### Computed electron affinity and ionisation energy, films with (11-20) faces

This table collects electron affinity and ionisation energy for 16 films with (11-20) faces, all obtained from optB86b-vdW calculations in VASP. Structures: relaxed in advance with PBE, not with the method used for these values.

| crystal | crystal structure | film | electron affinity (eV) | ionisation energy (eV) |
|---|---|---|---|---|
| InN(11-20) | wurtzite | 9.0 Å | 5.2 | 5.5 |
| LiGaTe2(11-20) | – | 11 Å, Te at the surface | 4.7 | 5.3 |
| Cd2SeS(11-20) | R-3m | 4.0 Å | 4.5 | 5.5 |
| Si2GeC(11-20) | P3m1 | 7.1 Å | 4.5 | 4.9 |
| GaIn2As3(11-20) | – | 11 Å, As at the surface | 4.4 | 5.0 |
| Al2InN3(11-20) | P3m1 | 9.8 Å | 4.3 | 5.4 |
| ScAlAs2(11-20) | R-3m | 7.6 Å | 4.3 | 4.5 |
| Ga5In10Sb4As11(11-20) | – | 11 Å, Sb at the surface | 4.3 | 4.8 |
| Zn2Si2BiAsP2(11-20) | – | 8 Å, Bi at the surface | 4.2 | 4.3 |
| MgAlInO4(11-20) | R3m | 8.3 Å | 4.2 | 5.9 |
| Al2InAs3(11-20) | P3m1 | 8.3 Å | 4.1 | 5.4 |
| LaTiTaO6(11-20) | P312 | 10.5 Å | 4.1 | 6.9 |
| Ga2SbAs(11-20) | P3m1 | 8.4 Å | 4.0 | 5.1 |
| Li2ZnSi3(11-20) | P3m1 | 4.1 Å | 3.8 | 3.9 |
| ZnBeO2(11-20) | P3m1 | 7.4 Å | 3.8 | 6.2 |
| AlBN2(11-20) | P3m1 | 8.6 Å | 2.7 | 5.3 |

Sorting by electron affinity gives no clear ordering of the ionisation energy. Of all entries, InN(11-20) has the largest electron affinity (5.2 eV). The smallest belongs to AlBN2(11-20) (2.7 eV).